**Calculated density and lattice parameter a for crystals of space group Pmmm that contain platinum**

The table lists 8 crystals of space group Pmmm that contain platinum with their density and lattice parameter a, calculated with MACE-MPA-0 in MACE.

| crystal | density (g/cm³) | a (Å) |
|---|---|---|
| NiPtRu2 | 13.8 | 2.692 |
| FeNi2Pt | 12.2 | 2.647 |
| FePt2Mo | 15.2 | 2.737 |
| TiCoPtRu | 12.1 | 3.698 |
| Fe5Ni4Pt | 9.8 | 2.589 |
| NiCu8Pt3 | 12.4 | 3.724 |
| MnFePt2 | 14.4 | 2.823 |
| Al2NiPt | 9.6 | 2.921 |

The lattice parameter a ranges from 2.589 Å for Fe5Ni4Pt to 3.724 Å for NiCu8Pt3. The lattice parameter a does not follow the density in any clear way here.